Germanium-doped crystals that contain carbon: density of states near the Fermi level, distance to the site's neighbours and substitution energy

This table summarizes density of states near the Fermi level, distance to the site's neighbours and substitution energy of 11 germanium-doped crystals that contain carbon, as computed at the r2SCAN level with VASP 6.6.1.

<table>
<tr><th>crystal</th><th>crystal structure</th><th>defect</th><th>DOS within 0.4 eV of the Fermi level (states/eV per atom)</th><th>mean distance to neighbours (Å)</th><th>substitution energy (eV)</th></tr>
<tr><td>HfC</td><td>rock salt</td><td>Ge-doped, cell of 32 atoms</td><td>0.132</td><td>2.4863</td><td>3.5</td></tr>
<tr><td>YC2</td><td>I4/mmm</td><td>Ge-doped, cell of 24 atoms</td><td>0.258</td><td>1.8069</td><td>2.2</td></tr>
<tr><td>Hf2TiCN2</td><td>P3m1</td><td>Ge-doped, cell of 24 atoms</td><td>0.285</td><td>2.4305</td><td>4.1</td></tr>
<tr><td>Sr2Sc2As2C</td><td>P-6m2</td><td>Ge-doped, cell of 28 atoms</td><td>0.290</td><td>2.7151</td><td>-1.7</td></tr>
<tr><td>TaC</td><td>rock salt</td><td>Ge-doped, cell of 54 atoms</td><td>0.302</td><td>2.4427</td><td>4.3</td></tr>
<tr><td>Nb2AsC</td><td>P6_3/mmc</td><td>Ge-doped, cell of 32 atoms</td><td>0.331</td><td>2.6761</td><td>0.6</td></tr>
<tr><td>ZrTiCN</td><td>R3m</td><td>Ge-doped, cell of 32 atoms</td><td>0.342</td><td>2.4362</td><td>3.7</td></tr>
<tr><td>Nb2AlC</td><td>P6_3/mmc</td><td>Ge-doped, cell of 32 atoms</td><td>0.351</td><td>2.9724</td><td>0.2</td></tr>
<tr><td>TiTa3Al2C2</td><td>P3m1</td><td>Ge-doped, cell of 32 atoms</td><td>0.355</td><td>2.3747</td><td>5.4</td></tr>
<tr><td>Nb2C</td><td>CdI2 type</td><td>Ge-doped, cell of 27 atoms</td><td>0.476</td><td>2.4034</td><td>4.0</td></tr>
<tr><td>V2GaC</td><td>P6_3/mmc</td><td>Ge-doped, cell of 32 atoms</td><td>0.574</td><td>2.7936</td><td>0.1</td></tr>
</table>

With 2.9724 Å, the distance to the site's neighbours of Ge-doped Nb2AlC is the largest in the set. At the other end, Ge-doped YC2 has 1.8069 Å. The data show a tendency for distance to the site's neighbours to be smaller where substitution energy is higher. This does not hold for Ge-doped TaC and Ge-doped YC2: Ge-doped TaC has the higher substitution energy (4.3 eV against 2.2 eV), but its distance to the site's neighbours is larger (2.4427 Å against 1.8069 Å). All defects are neutral, and their energies refer to atoms exchanged with the pure elements.